### Calculated volume per atom and density for crystals of space group R-3m

We calculated the volume per atom and density of 9 crystals of space group R-3m with PET-MAD-S 1.6, using UPET. The table collects the results. Mean atomic mass comes straight from the formula, not from the calculations.

| crystal | mean atomic mass (u) | volume per atom (Å³) | density (g/cm³) |
|---|---|---|---|
| Ga | 69.72 | 21.463 | 5.4 |
| Y4Ti3SnO14 | 38.27 | 11.992 | 5.3 |
| HfNbN2 | 74.85 | 11.245 | 11.1 |
| MnCu | 59.24 | 11.076 | 8.9 |
| LiAg | 57.41 | 16.039 | 5.9 |
| Cu2PF | 44.27 | 12.427 | 5.9 |
| Na6ZnGa2 | 38.09 | 26.172 | 2.4 |
| SiPb3S8 | 75.51 | 24.621 | 5.1 |
| Mo2N | 68.64 | 11.920 | 9.6 |

The volume per atom ranges from 11.076 Å³ for MnCu up to 26.172 Å³ for Na6ZnGa2. Crystals with a higher density mostly have a smaller volume per atom. LiAg and Y4Ti3SnO14 go against this. LiAg has the higher density, 5.9 g/cm³ to 5.3 g/cm³, while its volume per atom of 16.039 Å³ is larger than the 11.992 Å³ of Y4Ti3SnO14. Compared with Y4Ti3SnO14, LiAg has more volume per atom and still the higher density. That follows from its heavier atoms, 57.41 u on average against 38.27 u, since density is mean atomic mass divided by volume per atom. Same density within a small margin, 5.4 g/cm³ for Ga and 5.3 g/cm³ for Y4Ti3SnO14, but a clear gap in volume per atom: 21.463 Å³ and 11.992 Å³.